The table lists the lattice parameter a, formation energy and density of states near the Fermi level of 7 crystals of space group P3m1, calculated with PW91 in Quantum ESPRESSO. The mean atomic mass is taken from the formula rather than from the calculations.

| crystal | mean atomic mass (u) | a (Å) | formation energy (eV/atom) | DOS within 0.2 eV of the Fermi level (states/eV per atom) |
|---|---|---|---|---|
| TaVMo | 109 | 4.4047 | -0.059 | 1.079 |
| TaWMo | 154 | 4.5306 | -0.098 | 0.480 |
| HfRuN | 98 | 3.2550 | -0.513 | 0.709 |
| HfWN | 125 | 3.1418 | -0.688 | 0.315 |
| HfMoN | 96 | 3.1601 | -0.807 | 0.324 |
| HfNbN | 95 | 3.1718 | -1.106 | 0.237 |
| ZrHfNbN3 | 67 | 3.1987 | -1.537 | 0.361 |

At 1.079 states/eV per atom, the density of states near the Fermi level of TaVMo is the highest in the table. The lowest is that of HfNbN, at 0.237 states/eV per atom. Across the table, the lattice parameter a tends to be larger in crystals whose density of states near the Fermi level is higher. TaVMo and TaWMo go against this tendency. The density of states near the Fermi level of TaVMo is higher (1.079 states/eV per atom against 0.480 states/eV per atom), yet its lattice parameter a is smaller: 4.4047 Å against 4.5306 Å.